Numerical results for point defects in crystals that contain oxygen: change in volume per atom and maximum gap near the Fermi level

Listed below are 12 point defects in crystals that contain oxygen with their change in volume per atom and maximum gap near the Fermi level, calculated in SIESTA at the PBE level.

```
crystal    crystal structure                                                              defect  change in volume (%)  max. gap near the Fermi level (eV)
HfO2                P4_2/nmc                                                             12.5% F                  0.81                                4.29
KSrCO3F                 Amm2  Y-doped, +2% biaxial strain in the (11-20) plane, cell of 28 atoms                 -1.34                                4.18
ZrO2                    Ccce                    12.5% F, +1.5% biaxial strain in the (110) plane                  0.80                                3.74
SrZrO3      cubic perovskite                                          In-doped, cell of 40 atoms                  0.81                                3.42
KLaO2                   R-3m                                                              25% Zr                 -6.19                                3.03
HfZn2O4               spinel                                           Y-doped, cell of 28 atoms                  1.69                                2.59
TiSiO4                  Cmmm                                                               25% F                  5.35                                2.10
SrTiO3                P4/mmm    Y-doped, +1% biaxial strain in the (001) plane, cell of 30 atoms                 -1.08                                1.98
NbAlPb2O6             P4/mmm                                                             16.7% F                  1.75                                1.69
Cs3AlO3               P2_1/c                                           P-doped, cell of 28 atoms                  5.60                                1.37
Na3ClO                 Pm-3m                                                               25% P                 14.92                                1.16
Zn2Sn3O8              P6_3mc                                          In-doped, cell of 26 atoms                  4.45                                0.79
```

The change in volume per atom is largest for Na3ClO with 25% P, at 14.92 %, and smallest for KLaO2 with 25% Zr, at -6.19 %. As a tendency, the crystals with the larger changes in volume per atom have the smaller maximum gaps near the Fermi level. Compared with KLaO2 with 25% Zr, HfO2 with 12.5% F has a larger change in volume per atom (0.81 % against -6.19 %) but a maximum gap near the Fermi level that is larger (4.29 eV against 3.03 eV). This pair runs against the tendency.